**Calculated minimum direct gap, effective hole mass and layer spacing: sheets that contain sulfur**

The minimum direct gap, effective hole mass and layer spacing in the following table are calculated values. They were obtained with PBE+D3(BJ) in the unnamed plane-wave code for 14 sheets that contain sulfur.

```
crystal	form	minimum direct gap (eV)	hole mass (mₑ)	layer spacing (Å)
InS	3 layers	1.791	1.291	4.23
PtSnS4	3 layers	1.315	0.901	5.33
ZrHf2TiS8	3 layers	0.557	0.233	5.71
GeSnSe3S	2 layers	0.404	0.323	5.87
SiSeS	2 layers	1.206	0.402	5.89
Sn4Se5S3	2 layers	0.858	0.407	5.95
Sn3Se5S	2 layers	0.711	0.386	5.98
ZrHf2Se4S2	2 layers	0.561	0.184	6.01
NbReMoS6	3 layers	1.098	0.923	6.04
SiS2	2 layers	3.322	1.190	6.05
WS2	4 layers	1.683	0.637	6.05
Mo3TeSeS4	3 layers	0.745	1.348	6.35
Ga2SeS	4 layers	1.331	4.324	7.80
InBi2SbTe4S2	3 layers	0.554	0.342	9.66
```

As a tendency, a crystal with a larger effective hole mass also has a larger minimum direct gap. Not every pair fits. Take Mo3TeSeS4 (effective hole mass 1.348 mₑ, minimum direct gap 0.745 eV) and WS2 (effective hole mass 0.637 mₑ, minimum direct gap 1.683 eV): Mo3TeSeS4 has the larger effective hole mass, yet its minimum direct gap is smaller.